The table contains 15 crystals of three elements. For each crystal it shows the volume per atom and formation energy, calculated with MACE-MPA-0 in MACE.

| crystal | structure | volume per atom (Å³) | formation energy (eV/atom) |
|---|---|---|---|
| Ti4Si3Ge | R3 | 15.3 | -0.540 |
| GaWP | C2 | 14.3 | -0.057 |
| Al6CuIr | P-6m2 | 15.4 | -0.296 |
| Ti3Al2Ga | P2/m | 16.0 | -0.439 |
| ZnCdO2 | Pmn2_1 | 14.4 | -1.339 |
| LiGaO2 | Pna2_1 | 11.3 | -2.166 |
| Si2GeN4 | Pm | 11.2 | -0.794 |
| ScGaN2 | R-3m | 10.6 | -0.986 |
| Ba2PbAs2 | Cmc2_1 | 35.1 | -0.827 |
| Fe2NiPt | P2/m | 12.9 | -0.072 |
| SiTeO4 | Cmmm | 11.2 | -1.706 |
| NbSi4C5 | Imm2 | 11.2 | -0.080 |
| MgZnTe2 | P-4m2 | 32.2 | -0.682 |
| NiPtRh6 | P-6m2 | 14.0 | 0.042 |
| CoNiAg | P3m1 | 13.4 | 0.274 |

CoNiAg has the highest formation energy, 0.274 eV/atom. LiGaO2 has the lowest, -2.166 eV/atom. Knowing the volume per atom of a crystal in this table does not tell us much about its formation energy.